Calculated Fermi velocity and density of states near the Fermi level of crystals of three elements

This section reports the Fermi velocity and density of states near the Fermi level of 9 crystals of three elements. The values were computed at the PBE level using FLEUR. Unlike the other columns, the mean atomic mass comes from the formula alone.

```
crystal,structure,mean Fermi velocity (×10⁵ m/s),mean atomic mass (u),DOS within 0.2 eV of the Fermi level (states/eV per atom)
Ni2AuIr,Pmmm,2.0,127,1.508
Cr2CN,P4/mmm,2.5,33,0.733
YRuBi,half-Heusler,3.2,133,1.308
TiMoN2,P-3m1,3.6,43,0.295
ZrTiGe2,P-6m2,3.7,71,0.230
TiZnPt2,Heusler,4.5,126,0.691
GaTlBi2,P4/mmm,7.0,173,0.475
AlAgAu,R3m,9.7,111,0.294
Zn2CuAu,Heusler,13.6,98,0.245
```

A higher Fermi velocity usually goes together with a lower density of states near the Fermi level in this table. TiZnPt2 and TiMoN2 run against this tendency. TiZnPt2 has the higher Fermi velocity (4.5 ×10⁵ m/s against 3.6 ×10⁵ m/s), yet its density of states near the Fermi level is higher (0.691 states/eV per atom against 0.295 states/eV per atom). A mean Fermi velocity of 8.4 ×10⁵ m/s is found for the 3 crystals that contain gold. The rest of the table gives a mean of 4.1 ×10⁵ m/s.